## Table of band gaps for crystals with the wurtzite structure

Listed here are 9 crystals with the wurtzite structure together with their band gaps, as calculated in PySCF 2.15.1 at the PBE0 level. The crystal structures were relaxed beforehand with PBEsol. No calculation is needed for the mean atomic mass, which is determined by the formula.

\begin{tabular}{lrr}
\hline
crystal & mean atomic mass (u) & band gap (eV) \\
\hline
GaSb & 95.7 & 1.327 \\
InP & 72.9 & 2.034 \\
AlSb & 74.4 & 2.255 \\
AgI & 117.4 & 2.721 \\
CdS & 72.2 & 2.732 \\
AlP & 29.0 & 3.446 \\
GaN & 41.9 & 3.783 \\
SiC & 20.0 & 3.977 \\
MgSe & 51.6 & 4.151 \\
\hline
\end{tabular}

The largest band gap here belongs to MgSe (4.151 eV), and the smallest to GaSb (1.327 eV). There is a broad tendency for the band gap to fall as the mean atomic mass rises, with some exceptions. Compare AgI and InP: the mean atomic mass is higher for AgI (117.4 u as opposed to 72.9 u), yet the band gap of AgI is larger, at 2.721 eV against 2.034 eV. Another exception is MgSe, whose mean atomic mass of 51.6 u is higher than the 29.0 u of AlP, while its band gap of 4.151 eV is nonetheless larger than that of AlP, which is 3.446 eV.